In this experiment 9 crystals of space group P-42m were calculated with PBE in VASP, and their static permittivity, refractive index and mean nearest-neighbour distance are set out below.

```
crystal       static relative permittivity  long-wavelength refractive index  mean nearest-neighbour distance (Å)
ScAlGa2N4                             11.2                             2.453                                1.958
Al2GaInN4                             10.4                             2.399                                1.960
Zn6BeCdS8                              9.4                             2.426                                2.302
MgZn6CdS8                              9.2                             2.384                                2.384
CaZn6CdS8                              9.4                             2.387                                2.408
NaLi2TiCuSe4                           6.9                             2.174                                2.512
Mg2ZnCdSe4                             9.0                             2.421                                2.549
Sc2CdSe4                              10.3                             2.462                                2.603
Li2HgI4                                7.5                             2.035                                2.801
```

Li2HgI4 shows the largest mean nearest-neighbour distance in the table (2.801 Å), ScAlGa2N4 the smallest (1.958 Å). Sorting the table by mean nearest-neighbour distance shows the static permittivity decreasing for the most part. The tendency fails for Sc2CdSe4 relative to MgZn6CdS8: the mean nearest-neighbour distance is larger for Sc2CdSe4 (2.603 Å, as against 2.384 Å), whereas the static permittivity is higher (10.3, as against 9.2).